For 16 crystals of space group I-4m2 that contain selenium, the elastic constant C13, lattice parameter a and formation energy were computed with PBEsol, using VASP. The results are given in the table.

| crystal | C13 (GPa) | a (Å) | formation energy (eV/atom) |
|---|---|---|---|
| Zn2CdSe3 | 50.8 | 4.079 | -0.618 |
| Cd3Te2Se | 39.5 | 4.507 | -0.427 |
| Zn4CdSe3S2 | 56.5 | 3.955 | -0.681 |
| In2AgAsSe2 | 46.8 | 4.264 | -0.302 |
| Mg4CdSe3S2 | 46.8 | 4.154 | -1.153 |
| MgZn2Te2Se | 40.2 | 4.259 | -0.588 |
| Hg5SeS4 | 52.7 | 4.206 | -0.177 |
| Mg3SeS2 | 48.7 | 4.066 | -1.341 |
| MgHg2SeS2 | 49.6 | 4.195 | -0.583 |
| Hg3Te2Se | 39.1 | 4.545 | -0.154 |
| Mg2HgSe2S | 46.0 | 4.220 | -0.922 |
| MgHg4Se5 | 44.9 | 4.335 | -0.395 |
| Cd5TeSe2S2 | 46.4 | 4.307 | -0.532 |
| Zn3TeSe2 | 47.9 | 4.100 | -0.558 |
| MgScSe2I | 40.8 | 4.260 | -1.225 |
| Zn3Te2Se | 44.4 | 4.202 | -0.470 |

Zn4CdSe3S2 has the highest elastic constant C13 in the table (56.5 GPa), and Hg3Te2Se the lowest (39.1 GPa). Crystals with a higher elastic constant C13 mostly have a smaller lattice parameter a, though this is a tendency and not a strict rule.

In2AgAsSe2 and Zn3Te2Se go against this trend. In2AgAsSe2 has the higher elastic constant C13 of the two (46.8 GPa against 44.4 GPa), yet its lattice parameter a (4.264 Å) is larger than that of Zn3Te2Se (4.202 Å). Averaged over the 7 crystals that contain sulfur, the elastic constant C13 is 49.5 GPa. For the remaining crystals the mean is 43.8 GPa. For Zn3Te2Se 44.4 GPa, Cd3Te2Se 39.5 GPa, Hg3Te2Se 39.1 GPa, where one element moves down its group and the rest is unchanged, the elastic constant C13 decreases with each step.